# Crystals that contain niobium: elastic constant C33, minimum optical phonon frequency and elastic constant C44

We ran PET-OMAD-S calculations in UPET for 12 crystals that contain niobium and report their elastic constant C33, minimum optical phonon frequency and elastic constant C44 in the following table.

| crystal | structure | C33 (GPa) | min. optical phonon at Γ (cm⁻¹) | C44 (GPa) |
|---|---|---|---|---|
| NbTe4 | P4/mcc | 78 | 67 | 21 |
| NbAlC2 | P6_3mc | 150 | 94 | 60 |
| NbMo3N4 | P-3m1 | 703 | 130 | 270 |
| Zr2HfNb2N5 | R3m | 382 | 94 | 196 |
| Ta5NbN6 | P-6 | 623 | 154 | 201 |
| NbAl2Ru | I-4m2 | 235 | 140 | 48 |
| ZrNbC | R3m | 243 | 178 | 7 |
| NbB2 | P6/mmm | 345 | 403 | 220 |
| TiTa2Nb2N5 | I4/mmm | 591 | 81 | 99 |
| Nb2W3 | I4/mmm | 340 | 97 | 78 |
| HfNbC | R3m | 266 | 152 | 3 |
| NbNi3 | I4/mmm | 316 | 182 | 122 |

The elastic constant C44 and the elastic constant C33 broadly follow each other in this table: where one is higher, the other is mostly higher. Compare NbAlC2 and HfNbC: NbAlC2 has a higher elastic constant C44, 60 GPa against 3 GPa, and still its elastic constant C33 of 150 GPa is lower than the 266 GPa of HfNbC.

The highest elastic constant C44 belongs to NbMo3N4, at 270 GPa. The lowest belongs to HfNbC, at 3 GPa. For the 4 entries that contain nitrogen, the elastic constant C44 averages 192 GPa. The remaining entries average 70 GPa.